Below are the band gaps of 12 crystals that contain sulfur. They come from vdW-DF-C09 calculations in SIESTA 5.4.2. Structural relaxation was done separately, with r2SCAN+D3(BJ). Unlike the other columns, the mean atomic mass needs no calculation. The formula gives it.

| crystal | structure | mean atomic mass (u) | band gap (eV) |
|---|---|---|---|
| HfS3 | P2_1/m | 68.7 | 1.00 |
| TiS3 | P2_1/m | 36.0 | 0.20 |
| Sn2Se3S | P2/m | 84.4 | 0.76 |
| Mg2In2Te2S3 | P-3m1 | 70.0 | 1.21 |
| ZrTi3Se4S4 | Cm | 56.6 | 0.00 |
| ZrHf2TiS8 | P2/m | 62.7 | 0.49 |
| TiSeS | P6_3mc | 53.0 | 0.00 |
| TiPtS4 | P2/m | 61.9 | 0.40 |
| ReWTe2S2 | P-6m2 | 114.9 | 0.00 |
| HfTiS6 | Pm | 52.3 | 0.53 |
| NbW3Te4S4 | Pm | 106.9 | 0.00 |
| VW3Te4S4 | Pm | 103.4 | 0.00 |

The mean band gap is 0.00 eV among the 3 crystals that contain tungsten and 0.51 eV among the remaining ones. Band gap and mean atomic mass vary without a clear pattern across the table.